For 9 sheets that contain gold I calculated the band gap, mean nearest-neighbour distance and energy above the bulk with PBE+D3(BJ), using VASP 6.6.1, and the following table sets out the results.

```
crystal,form,band gap (eV),mean nearest-neighbour distance (Å),energy above the bulk (J/m²)
CuAuO4F2,single layer,1.017,1.631,0.249
LiAuI4,single layer,0.845,2.697,0.288
AuBr,4 layers,1.576,2.488,0.309
InAuSe2,3 layers,0.000,2.581,0.376
Au2WS4,3 layers,0.807,2.328,0.384
ScAuSeS,single layer,0.287,2.475,0.410
AuBiAsBr,3 layers,0.000,2.806,0.463
AuBiAsCl,2 layers,0.000,2.758,0.552
AuSbS2,single layer,0.000,2.496,0.598
```

Where the band gap is larger, the energy above the bulk is mostly lower. I would point to ScAuSeS and InAuSe2 as a case that goes against this. Although ScAuSeS has the larger band gap (0.287 eV, compared with 0.000 eV), its energy above the bulk (0.410 J/m²) is higher than that of InAuSe2 (0.376 J/m²).